Calculations with r2SCAN in VASP 6.6.1 gave the band gap and ionisation energy listed here for 14 films with (111) faces.

```
crystal,crystal structure,film,band gap (eV),ionisation energy (eV)
Sn(111),diamond,"3.8 Å, H-capped",0.87,5.1
K2S(111),antifluorite,12.9 Å,2.56,3.3
Rb2S(111),antifluorite,18.1 Å,2.25,3.0
Mg2Si(111),antifluorite,11.0 Å,0.81,3.4
C(111),diamond,"10.3 Å, H-capped",3.20,3.6
Cs2TeI6(111),Fm-3m,6.7 Å,1.96,6.0
Si(111),diamond,"6.3 Å, H-capped",1.66,5.1
CaCl2(111),fluorite,11.5 Å,5.68,7.7
K2Te(111),antifluorite,9.5 Å,2.55,3.6
Mg2Ge(111),antifluorite,3.7 Å,1.05,3.6
Cs2PtI6(111),Fm-3m,19.5 Å,0.89,5.6
BaCl2(111),fluorite,16.7 Å,6.09,7.4
Rb2SnBr6(111),Fm-3m,12.3 Å,1.93,6.6
Li2Se(111),antifluorite,17.4 Å,3.64,4.8
```

The ionisation energy ranged from 3.0 eV for Rb2S(111) to 7.7 eV for CaCl2(111). The values showed no evident connection between band gap and ionisation energy.